### Volume per atom, density of states near the Fermi level and density of crystals that contain chromium

Calculated volume per atom, density of states near the Fermi level and density for 11 crystals that contain chromium (revPBE, SIESTA).

\begin{tabular}{lrrrr}
\hline
crystal & structure & volume per atom (Å³) & DOS within 0.2 eV of the Fermi level (states/eV per atom) & density (g/cm³) \\
\hline
CrB & I4\_1/amd & 8.425 & 0.546 & 6.19 \\
Cr4MoN5 & P-6m2 & 8.639 & 0.739 & 7.19 \\
CrMoN2 & P-3m1 & 9.256 & 0.693 & 7.89 \\
TiCrCN & R3m & 9.554 & 0.547 & 5.47 \\
NbCr3N4 & P4/mmm & 9.751 & 0.401 & 6.49 \\
TaCrC2 & P4/mmm & 10.479 & 0.407 & 10.18 \\
CaLu2CrO6 & R-3 & 13.136 & 0.539 & 6.80 \\
CrWO6 & P4/mmm & 13.193 & 0.436 & 5.22 \\
TaCr3Si4 & R3 & 13.327 & 0.909 & 7.00 \\
CaLa2CrO6 & R-3 & 13.726 & 0.595 & 5.64 \\
TiCr2Mo & Heusler & 13.966 & 1.050 & 7.37 \\
\hline
\end{tabular}

Of all entries, TiCr2Mo shows the largest volume per atom (13.966 Å³) and CrB the smallest (8.425 Å³). No clear trend links the density of states near the Fermi level to the volume per atom here.